Listed below are 8 crystals of space group P6/mmm. Their mean nearest-neighbour distances were calculated in SIESTA 5.4.2 with WC. Mean atomic mass comes from the formula alone.

| crystal | mean atomic mass (u) | mean nearest-neighbour distance (Å) |
|---|---|---|
| ZrNbB4 | 37.9 | 2.03 |
| WSi2 | 80.0 | 2.53 |
| Ti | 47.9 | 2.67 |
| LiC6 | 11.3 | 1.58 |
| Li4CuAsF3 | 24.8 | 2.01 |
| MgB2 | 15.3 | 2.02 |
| HfNbB4 | 52.4 | 2.02 |
| WS3 | 70.0 | 2.32 |

- Of all entries, Ti has the largest mean nearest-neighbour distance and LiC6 the smallest mean nearest-neighbour distance, with 2.67 Å and 1.58 Å.
- Mean atomic mass and mean nearest-neighbour distance tend to rise together in this table.
- Against the trend, WS3 has a higher mean atomic mass than Ti, 70.0 u against 47.9 u, while its mean nearest-neighbour distance of 2.32 Å is smaller than the 2.67 Å of Ti.